# The density, maximum zone-centre phonon frequency without LO shift, mean nearest-neighbour distance and minimum optical phonon frequency of crystals of space group P4/mmm

The table lists the density, maximum zone-centre phonon frequency without LO shift, mean nearest-neighbour distance and minimum optical phonon frequency of 18 crystals of space group P4/mmm. All values were calculated with SevenNet-0 in SevenNet.

| crystal | density (g/cm³) | max. phonon at Γ, no LO shift (cm⁻¹) | mean nearest-neighbour distance (Å) | min. optical phonon at Γ (cm⁻¹) |
|---|---|---|---|---|
| Y2NiSnO6 | 6.011 | 823.8 | 2.0995 | −205.6 |
| NbAlPb2O6 | 8.255 | 657.9 | 2.1081 | −117.1 |
| Ca2ScTaO6 | 5.060 | 809.0 | 2.1236 | −141.3 |
| SrTi2SnO6 | 5.372 | 672.0 | 2.1330 | −188.4 |
| SrSc2ZrO6 | 4.680 | 795.3 | 2.1490 | −298.0 |
| SrTiSnPbO6 | 7.018 | 736.6 | 2.1672 | −218.8 |
| ZrHf2NbN4 | 10.552 | 528.0 | 2.2117 | −66.3 |
| HfTiCN | 9.440 | 602.0 | 2.2173 | 155.2 |
| Zr2AuSbO6 | 7.133 | 700.7 | 2.2181 | −260.6 |
| Ba2TaSbO6 | 7.269 | 563.6 | 2.2460 | −86.0 |
| CrInCN | 6.818 | 555.9 | 2.2528 | −272.1 |
| Sr2LaTaO6 | 6.058 | 791.9 | 2.2608 | −261.2 |
| Ti2Co5NiMo2 | 8.424 | 245.6 | 2.5368 | 60.1 |
| TiTaCo2 | 10.544 | 187.3 | 2.5671 | 54.7 |
| Ca2CeWS6 | 3.907 | 381.7 | 2.5739 | −133.6 |
| Sr6SeCN2 | 4.116 | 417.7 | 2.7317 | −149.5 |
| HfTa2NbMo4 | 12.209 | 172.1 | 2.8122 | 41.5 |
| In6Ni | 7.352 | 147.3 | 2.8476 | −26.8 |

In6Ni has the largest mean nearest-neighbour distance here, 2.8476 Å. Y2NiSnO6 has the smallest, 2.0995 Å. Crystals with a larger mean nearest-neighbour distance mostly have a lower maximum zone-centre phonon frequency without LO shift. This is a tendency, not a strict rule. An exception appears with Sr2LaTaO6 and ZrHf2NbN4. Of the two, Sr2LaTaO6 has the larger mean nearest-neighbour distance: 2.2608 Å versus 2.2117 Å. Its maximum zone-centre phonon frequency without LO shift, however, is higher: 791.9 cm⁻¹ versus 528.0 cm⁻¹. Read the negative entries in this table as imaginary phonon frequencies. Such frequencies indicate that the crystal is not stable in the given structure.